**Listing of minimum direct gaps for crystals that contain gallium**

We calculate minimum direct gaps for 8 crystals that contain gallium with mBJ, using VASP, and list them below. These calculations use structures relaxed earlier with PBEsol. The mean atomic mass is not a calculated result. It follows from the formula.

```
crystal             minimum direct gap (eV)  mean atomic mass (u)
Mg3GaInO6 (R3m)                        4.24                  32.1
ScGa3O6 (Cm)                           4.95                  35.0
AlGaInSb3 (Imm2)                       0.93                  96.1
Lu2AlGaO6 (Cm)                         5.67                  54.3
GaAlSb2 (R3m)                          1.16                  85.1
Al2Ga2Bi2O9 (Pbam)                     3.86                  50.4
Ga4SbAs3 (Cm)                          0.79                  78.2
ZnGa4CdO8 (F-43m)                      4.06                  41.8
```

The largest minimum direct gap belongs to Lu2AlGaO6 (5.67 eV), the smallest to Ga4SbAs3 (0.79 eV). Sorting by mean atomic mass roughly reverses the order by minimum direct gap: the higher the mean atomic mass, the smaller the minimum direct gap, on the whole. Compare Lu2AlGaO6 with Mg3GaInO6: the mean atomic mass of Lu2AlGaO6 is higher at 54.3 u (against 32.1 u), but its minimum direct gap of 5.67 eV is larger than the 4.24 eV of Mg3GaInO6.